### Formation energies of crystals of space group Cm that contain carbon

This section reports the formation energies of 11 crystals of space group Cm that contain carbon. The values were computed at the PBEsol level using GPAW. Unlike the other columns, the mean atomic mass comes from the formula alone.

<table>
<tr><th>crystal</th><th>formation energy (eV/atom)</th><th>mean atomic mass (u)</th></tr>
<tr><td>TiTa2NbC4</td><td>-0.76</td><td>68.84</td></tr>
<tr><td>SiGe6Sn4C</td><td>0.23</td><td>79.23</td></tr>
<tr><td>Hf2SiC3</td><td>0.26</td><td>70.18</td></tr>
<tr><td>Si5Ge3SnC3</td><td>0.29</td><td>42.75</td></tr>
<tr><td>Ge13C3</td><td>0.41</td><td>61.26</td></tr>
<tr><td>SiSnPbC</td><td>0.43</td><td>91.50</td></tr>
<tr><td>SiSnC</td><td>0.51</td><td>52.94</td></tr>
<tr><td>Si2Ge5C3</td><td>0.53</td><td>45.54</td></tr>
<tr><td>Ge3C5</td><td>0.72</td><td>34.74</td></tr>
<tr><td>Si2Pb5C3</td><td>0.82</td><td>112.82</td></tr>
<tr><td>GeSnPb3C3</td><td>1.11</td><td>106.12</td></tr>
</table>

The formation energy and the mean atomic mass appear to vary independently of each other within this set. The 3 crystals that contain lead have a mean formation energy of 0.79 eV/atom. For the others, the mean is 0.27 eV/atom. The formation energy ranges from -0.76 eV/atom for TiTa2NbC4 to 1.11 eV/atom for GeSnPb3C3.